Computed in-plane Young's modulus, ionisation energy and minimum direct gap for single layers

For 9 single layers, the in-plane Young's modulus, ionisation energy and minimum direct gap were calculated with PBEsol using Quantum ESPRESSO, and the results are given in the table.

| crystal | in-plane Young's modulus (N/m) | ionisation energy (eV) | minimum direct gap (eV) |
|---|---|---|---|
| BSb | 89.84 | 4.6 | 0.3 |
| CuBr | 26.48 | 5.2 | 1.6 |
| GaN | 111.85 | 5.4 | 2.6 |
| SnSe2 | 60.78 | 6.0 | 1.1 |
| PtO2 | 139.37 | 6.9 | 2.2 |
| ZnBr2 | 35.27 | 6.9 | 3.7 |
| BiClO | 90.29 | 7.3 | 3.4 |
| LiClO4 | 23.09 | 7.9 | 6.6 |
| LiBrO4 | 18.95 | 8.3 | 3.5 |

Values of the ionisation energy range from 4.6 eV for BSb to 8.3 eV for LiBrO4. Crystals with a higher ionisation energy tend to have a larger minimum direct gap as well.

An exception to this tendency is provided by BiClO and ZnBr2: BiClO has the higher ionisation energy of the two (7.3 eV against 6.9 eV), yet its minimum direct gap (3.4 eV) is smaller than that of ZnBr2 (3.7 eV). When the table is divided into the 4 crystals that contain oxygen and the others, mean ionisation energies of 7.6 eV and 5.6 eV are found, respectively.